# Crystals that contain titanium: densities of states near the Fermi level

Here we collect the densities of states near the Fermi level of 12 crystals that contain titanium. The values come from calculations with LDA, run in ABINIT. The geometries come from an earlier relaxation with PBE. The mean atomic mass is not a calculated result. It follows from the formula.

```
crystal     structure  mean atomic mass (u)  DOS within 0.2 eV of the Fermi level (states/eV per atom)
TiRu2W           Pmma                108.46                                                       0.61
TiTaRu2          Pmma                107.74                                                       0.70
HfTiSi2Ge2         C2                 71.30                                                       0.35
ZrTi        CsCl type                 69.55                                                       2.16
TiRuBi2O6        Pmm2                 66.29                                                       0.35
TiWO4            Cmmm                 49.28                                                       0.62
TiAl          WC type                 37.42                                                       1.30
TiAl           P4/mmm                 37.42                                                       0.94
TiAl             R-3m                 37.42                                                       1.12
Ti2N           rutile                 36.58                                                       0.50
Ti4O5            I4/m                 30.16                                                       0.45
TiC         rock salt                 29.94                                                       0.15
```

The density of states near the Fermi level and the mean atomic mass appear unrelated in this table. With 0.61 states/eV per atom and 0.62 states/eV per atom, TiRu2W and TiWO4 hardly differ in density of states near the Fermi level. In mean atomic mass they clearly do, with 108.46 u and 49.28 u. The density of states near the Fermi level ranges from 0.15 states/eV per atom for TiC to 2.16 states/eV per atom for ZrTi.